Consider the 11 crystals that contain sulfur in the table below, whose densities of states near the Fermi level have been obtained from LDA (VWN) calculations run in FLEUR MaX-R8.1. The calculations were done on structures relaxed beforehand with a separate method, PBE+D3(BJ). Note that the column for the mean atomic mass comes from the formula alone and not from the calculations.

```
crystal           mean atomic mass (u)  DOS within 0.2 eV of the Fermi level (states/eV per atom)
ReTeS (P6_3mc)                     115                                                      0.762
Re2SeS3 (P3m1)                      91                                                      0.749
NbPtSe2S2 (P2/m)                    85                                                      0.649
NbSeS (P-6m2)                       68                                                      0.903
GeSeS (P-3m1)                       61                                                      0.221
Nb2SeS3 (P3m1)                      60                                                      0.886
Ti3Se4S2 (P-3m1)                    58                                                      0.309
TiSeS (P-3m1)                       53                                                      0.288
NbMoS4 (P-6m2)                      53                                                      0.433
GaS (NiAs type)                     51                                                      0.283
LiGaSeS (P3m1)                      47                                                      0.200
```

If we order the crystals by density of states near the Fermi level, the mean atomic mass mostly increases along the list, so a higher density of states near the Fermi level tends to come with a higher mean atomic mass. One exception is NbMoS4 compared with GeSeS. Its density of states near the Fermi level of 0.433 states/eV per atom exceeds the 0.221 states/eV per atom of GeSeS, while its mean atomic mass of 53 u is lower than the 61 u of GeSeS. Taking the 4 crystals that contain niobium as one group, we find a mean density of states near the Fermi level of 0.718 states/eV per atom, and for all other crystals 0.402 states/eV per atom. The density of states near the Fermi level ranges from 0.200 states/eV per atom for LiGaSeS up to 0.903 states/eV per atom for NbSeS.